**Results for crystals with the rock-salt structure: density of states near the Fermi level and lattice parameter a**

We calculated the density of states near the Fermi level and lattice parameter a of 13 crystals with the rock-salt structure with PBEsol, using VASP. The results are collected in the table. The column for mean atomic mass came from the formula alone, not from the calculations.

```
crystal  mean atomic mass (u)  DOS within 0.2 eV of the Fermi level (states/eV per atom)  a (Å)
NaS                        28                                                       1.79  5.591
CuO                        40                                                       0.72  4.178
CoSi                       44                                                       0.71  4.610
InBi                      162                                                       0.63  6.202
PdBi                      158                                                       0.51  5.633
CuS                        48                                                       0.50  4.808
AgBi                      158                                                       0.48  5.837
CuBi                      136                                                       0.45  5.523
SiSb                       75                                                       0.43  5.591
BAs                        43                                                       0.39  4.576
GeAs                       74                                                       0.35  5.351
HfGe                      126                                                       0.26  5.365
GdN                        86                                                       0.06  4.925
```

Crystals with a higher mean atomic mass mostly had a larger lattice parameter a as well, though not in every case. The trend did not hold for GdN and NaS: GdN had the higher mean atomic mass (86 u, against 28 u for NaS), but its lattice parameter a, 4.925 Å, was smaller than that of NaS, 5.591 Å. The mean lattice parameter a was 5.799 Å among the 4 crystals that contain bismuth and 4.999 Å among the rest. InBi came out with the largest lattice parameter a, 6.202 Å, while CuO had the smallest lattice parameter a, 4.178 Å.